Crystals that contain scandium: transverse speed of sound, elastic constant C11 and density

For 11 crystals that contain scandium, I computed the transverse speed of sound, elastic constant C11 and density with the unnamed code at the LDA level, and the results are collected in the following table. Measured volumes are usually slightly larger than those from LDA, and the calculated densities are accordingly slightly too high.

```
crystal        structure  transverse speed of sound (km/s)  C11 (GPa)  density (g/cm³)
ScTiN2            P4/mmm                             6.293        526             5.08
ScN            rock salt                             6.253        466             4.51
ScAl2GaO6             R3                             4.840        409             4.73
YScAl2O6              R3                             4.535        364             4.61
ScAlGa2O6             R3                             4.378        393             5.32
YSc2AlO6              R3                             4.290        339             4.53
ScGaIn2O6             R3                             3.419        329             6.47
ScAlGa2S6             R3                             3.098        155             3.72
ScRh           CsCl type                             2.724        238             7.83
ScAlGa2Se6            R3                             2.232        122             5.39
ScPdSn      half-Heusler                             2.222        167             7.31
```

The transverse speed of sound ranges from 2.222 km/s for ScPdSn to 6.293 km/s for ScTiN2. As a tendency, the transverse speed of sound and the elastic constant C11 rise together: the crystals whose transverse speed of sound is higher are mostly those whose elastic constant C11 is higher. Compared with ScAlGa2O6, YScAl2O6 has a higher transverse speed of sound, 4.535 km/s against 4.378 km/s. Its elastic constant C11, however, is lower: 364 GPa for YScAl2O6 and 393 GPa for ScAlGa2O6.